**Calculated ionisation energy and minimum direct gap of films that contain gallium**

Here you will find 7 films that contain gallium, each with its ionisation energy and minimum direct gap. None of these values are measured. They come from HSE06@PBE calculations run in GPAW. The crystal structures were relaxed beforehand with a different method, PBE.

| crystal | crystal structure | film | ionisation energy (eV) | minimum direct gap (eV) |
|---|---|---|---|---|
| GaInP2(100) | Pmn2_1 | 8.1 Å | 5.9 | 2.40 |
| AlGa2P3(010) | Imm2 | 11.7 Å | 6.0 | 2.47 |
| Al2GaSb2As(11-20) | P3m1 | 6.4 Å | 5.3 | 0.87 |
| Al5GaN6(10-10) | P31m | 4.7 Å | 6.3 | 3.11 |
| AlGa2As3(100) | Imm2 | 8.1 Å | 5.5 | 1.97 |
| Al3GaAs3P(010) | Cm | 8.0 Å | 5.8 | 2.21 |
| Al2Ga2InAs2P3(010) | Cm | 8.0 Å | 5.8 | 2.18 |

- Al5GaN6(10-10) has the highest ionisation energy in the table, at 6.3 eV. The lowest ionisation energy belongs to Al2GaSb2As(11-20), at 5.3 eV.
- As a rule, the minimum direct gap is larger where the ionisation energy is higher. This is a tendency, not a strict law.
- Of the crystals in the table, 4 contain arsenic. Their ionisation energy averages 5.6 eV, while the other crystals average 6.1 eV.